### Point defects in crystals that contain zinc, calculated change in volume per atom and maximum gap near the Fermi level

Unnamed-code calculations with HSE06 give the change in volume per atom and maximum gap near the Fermi level listed here for 9 point defects in crystals that contain zinc.

\begin{tabular}{lrrrr}
\hline
crystal & crystal structure & defect & change in volume (\%) & max. gap near the Fermi level (eV) \\
\hline
Ba3ZnN2O & P4/mmm & P-doped, cell of 28 atoms & 4.3 & 1.64 \\
Zn3Al2Se6 & R3 & 16.7\% In & 4.3 & 1.63 \\
La2Zn2SbAsO2 & P4mm & In-doped, cell of 32 atoms & 1.8 & 0.42 \\
ZnAg2I4 & Pmn2\_1 & Hg-doped, cell of 28 atoms & 1.4 & 2.85 \\
ZnCu2GeS4 & Pmn2\_1 & 12.5\% Ga & 0.5 & 1.49 \\
ZnAg2SiTe4 & I-4 & Ga-doped, cell of 40 atoms & 0.1 & 1.47 \\
ZnCu2GeSe4 & I-42m & As-doped, cell of 32 atoms & -0.2 & 0.49 \\
Zn3Cd2Se4S & R3m & Mg-doped, cell of 40 atoms & -0.6 & 1.87 \\
ZnTe & zinc blende & C-doped, cell of 32 atoms & -1.8 & 1.86 \\
\hline
\end{tabular}

Maximum gap near the Fermi level ranges from 0.42 eV for In-doped La2Zn2SbAsO2 to 2.85 eV for Hg-doped ZnAg2I4. Here the change in volume per atom says little about the maximum gap near the Fermi level.